### Crystals of two elements: density of states near the Fermi level and Fermi velocity

For 10 crystals of two elements we now have density of states near the Fermi level and Fermi velocity, calculated at the rSCAN level in VASP. They are all in the table. Before these calculations, all structures had been relaxed with PBE.

```
crystal,DOS within 0.2 eV of the Fermi level (states/eV per atom),mean Fermi velocity (×10⁵ m/s)
VNi2 (I4/mmm),0.65,2.700
Ba2N (R-3m),0.52,3.165
NbRu (CsCl type),1.57,3.401
MnPd3 (Cu3Au type),0.80,4.064
MnPt3 (Cu3Au type),0.73,4.696
BaSi2 (P6/mmm),0.63,5.666
HfN (NiAs type),0.32,6.331
W2Mo (Fmmm),0.47,7.553
In2Au (R3m),0.42,11.115
InHg (R-3m),0.43,12.280
```

NbRu comes out with the highest density of states near the Fermi level, 1.57 states/eV per atom. The lowest density of states near the Fermi level belongs to HfN, at 0.32 states/eV per atom. Roughly speaking, Fermi velocity runs against density of states near the Fermi level: a higher density of states near the Fermi level mostly goes with a lower Fermi velocity. Not every pair follows it. For MnPt3 the density of states near the Fermi level is 0.73 states/eV per atom and for Ba2N it is 0.52 states/eV per atom, but the Fermi velocity of MnPt3 (4.696 ×10⁵ m/s) is higher than that of Ba2N (3.165 ×10⁵ m/s). NbRu and VNi2 are another exception: NbRu has the higher density of states near the Fermi level (1.57 states/eV per atom against 0.65 states/eV per atom), yet its Fermi velocity is higher than that of VNi2 (3.401 ×10⁵ m/s against 2.700 ×10⁵ m/s).